## Crystals that contain aluminium: elastic constant C13, volume per atom and elastic constant C12

For each of 12 crystals that contain aluminium, the file records the elastic constant C13, volume per atom and elastic constant C12 as calculated with SevenNet-0 using SevenNet.

| crystal | structure | C13 (GPa) | volume per atom (Å³) | C12 (GPa) |
|---|---|---|---|---|
| GaAlSb2 | R3m | 32.3 | 30.211 | 34.45 |
| ScAlBi2O6 | R3 | 46.1 | 12.664 | 98.60 |
| Al2Cu2Au3Sn2 | P3m1 | 50.9 | 18.843 | 81.67 |
| VAlBi | P3_112 | 59.6 | 19.276 | 50.67 |
| YAlIn2N4 | P3m1 | 82.0 | 15.405 | 89.76 |
| BaLaAlO4 | I4mm | 89.4 | 13.932 | 90.55 |
| AlW2N3 | P-6m2 | 96.9 | 9.918 | 294.73 |
| Al2Mo | I4/mmm | 113.0 | 15.426 | 92.31 |
| Al2RhRu | P4/mmm | 154.1 | 13.579 | 158.39 |
| Al4Ni3Ru | P4/mmm | 160.8 | 12.464 | 169.13 |
| Al2RuMo5 | P-4m2 | 161.3 | 15.273 | 178.04 |
| TaAl | P4/mmm | 173.3 | 16.683 | 172.70 |

The highest elastic constant C12 in the table belongs to AlW2N3 (294.73 GPa), and the lowest to GaAlSb2 (34.45 GPa). In most cases, the entries with a higher elastic constant C12 are also those with a higher elastic constant C13. The trend does not hold for ScAlBi2O6 and YAlIn2N4. Although ScAlBi2O6 has the higher elastic constant C12 of the two (98.60 GPa versus 89.76 GPa), its elastic constant C13 of 46.1 GPa is lower than that of YAlIn2N4 (82.0 GPa).

Please bear in mind that some of these crystals exist only on paper, and calculations like these do not show which can be made.